# Calculated change in volume per atom and distance to the site's neighbours for point defects in crystals that contain oxygen

The table below lists the change in volume per atom and distance to the site's neighbours of 11 point defects in crystals that contain oxygen, all calculated with PET-OMat-S in UPET 0.3.1.

```
crystal     crystal structure                      defect  change in volume (%)  mean distance to neighbours (Å)
MgZnO2                     Cm   Y-doped, cell of 36 atoms                   3.2                           2.1505
ZrSiO4                     C2                    16.7% Ga                   1.2                           1.8632
Ba3In2O5F2             I4/mmm  Pb-doped, cell of 24 atoms                   3.1                           2.2197
CaMoO4                 I4_1/a                     12.5% N                   1.5                           1.8435
Na2TaZnO4               P-6m2                     6.25% N                   0.0                           1.9991
BeO                  P4_2/mnm  As-doped, cell of 32 atoms                   7.7                           2.0718
Ba6Bi3O2               I4/mmm  Si-doped, cell of 33 atoms                  -1.2                           3.5850
HfSiO4               I4_1/amd   V-doped, cell of 48 atoms                   1.4                           1.7892
GeO2                   P3_121                    11.1% Ga                   0.2                           1.8484
AlGaO3                    R-3                    12.5% Zn                   2.0                           2.0967
Nb2O5                    C2/m  Ta-doped, cell of 28 atoms                  -0.5                           2.0230
```

The change in volume per atom did not follow the distance to the site's neighbours in any clear way across these crystals.